The density of states near the Fermi level, work function and mean nearest-neighbour distance in this table rest on calculations with PBEsol in the unnamed code and cover 11 films with (11-20) faces.

| crystal | crystal structure | film | DOS within 0.2 eV of the Fermi level (states/eV per atom) | work function (eV) | mean nearest-neighbour distance (Å) |
|---|---|---|---|---|---|
| HfVN2(11-20) | P-6m2 | 5.9 Å | 0.71 | 3.8 | 1.9880 |
| CoNiSi4(11-20) | – | 9 Å, Co at the surface | 0.39 | 5.0 | 2.2894 |
| ScIn3C3(11-20) | P-6m2 | 3.8 Å | 0.49 | 4.0 | 2.1798 |
| HfB2(11-20) | P6/mmm | 10.9 Å | 0.42 | 4.5 | 2.0081 |
| WSiC2(11-20) | R3m | 4.6 Å | 0.44 | 4.7 | 1.8667 |
| SrPdAs(11-20) | P6_3/mmc | 4.2 Å | 1.14 | 3.8 | 2.5810 |
| TaSi2(11-20) | P6_222 | 8.7 Å | 0.33 | 4.2 | 2.5346 |
| ThHg2(11-20) | – | 7 Å, Hg at the surface | 0.99 | 4.1 | 3.0276 |
| V2C(11-20) | CdI2 type | 5.7 Å | 1.17 | 3.7 | 1.9510 |
| TiV2C2(11-20) | – | 7 Å, Ti at the surface | 0.68 | 3.7 | 1.9576 |
| Si3C(11-20) | R3m | 6.8 Å | 0.33 | 4.8 | 1.9815 |

The table shows a tendency for the work function to be smaller when the density of states near the Fermi level is higher. One exception involves WSiC2(11-20) and TaSi2(11-20). The density of states near the Fermi level of WSiC2(11-20) (0.44 states/eV per atom) exceeds that of TaSi2(11-20) (0.33 states/eV per atom), while its work function (4.7 eV) is larger than that of TaSi2(11-20) (4.2 eV). The mean density of states near the Fermi level is 0.37 states/eV per atom for the 4 crystals that contain silicon and 0.80 states/eV per atom for all other entries.